### Calculated basal-plane lattice thermal conductivity at 300 K, estimated Vickers hardness, elastic constant C13 and mean nearest-neighbour distance for crystals of space group P3m1 that contain arsenic

Below are 16 crystals of space group P3m1 that contain arsenic with their basal-plane lattice thermal conductivity at 300 K, estimated Vickers hardness, elastic constant C13 and mean nearest-neighbour distance, all computed at the PBEsol level using the unnamed code.

| crystal | basal-plane lattice thermal conductivity at 300 K (W/(m K)) | estimated Vickers hardness (GPa) | C13 (GPa) | mean nearest-neighbour distance (Å) |
|---|---|---|---|---|
| In2SbAs | 9.1 | 3.3 | 28 | 2.6869 |
| AlIn5Sb3As3 | 7.8 | 3.5 | 29 | 2.6605 |
| AlGaIn4As6 | 13.8 | 4.4 | 32 | 2.5515 |
| Ga4In2Sb3As3 | 14.7 | 4.5 | 28 | 2.5389 |
| AlIn5As3P3 | 22.0 | 4.7 | 36 | 2.5350 |
| Ga2In4As3P3 | 16.7 | 4.8 | 35 | 2.4808 |
| AlGaSbAs | 18.3 | 4.9 | 29 | 2.5243 |
| Al2GaSbAs2 | 24.8 | 5.3 | 33 | 2.4875 |
| Ga2SbAs | 17.6 | 5.3 | 29 | 2.5098 |
| AlGaInAs3 | 19.0 | 5.3 | 35 | 2.4790 |
| Al3SbAsP | 30.8 | 5.5 | 37 | 2.4478 |
| Al6SbAs4P | 32.5 | 5.5 | 36 | 2.4563 |
| Al6Sb2AsP3 | 27.5 | 5.7 | 38 | 2.4324 |
| Al6SbAs3P2 | 30.2 | 5.7 | 37 | 2.4345 |
| Al6As5P | 46.8 | 5.9 | 37 | 2.4319 |
| B3SbAsP | 199.5 | 17.3 | 42 | 2.0331 |

Of all entries, In2SbAs has the largest mean nearest-neighbour distance, at 2.6869 Å, and B3SbAsP the smallest, at 2.0331 Å. On the whole, entries whose mean nearest-neighbour distance is larger show a lower estimated Vickers hardness. Ga2SbAs runs against this trend: its mean nearest-neighbour distance is larger than that of Ga2In4As3P3 (2.5098 Å against 2.4808 Å), yet its estimated Vickers hardness, at 5.3 GPa, is higher than the 4.8 GPa of Ga2In4As3P3.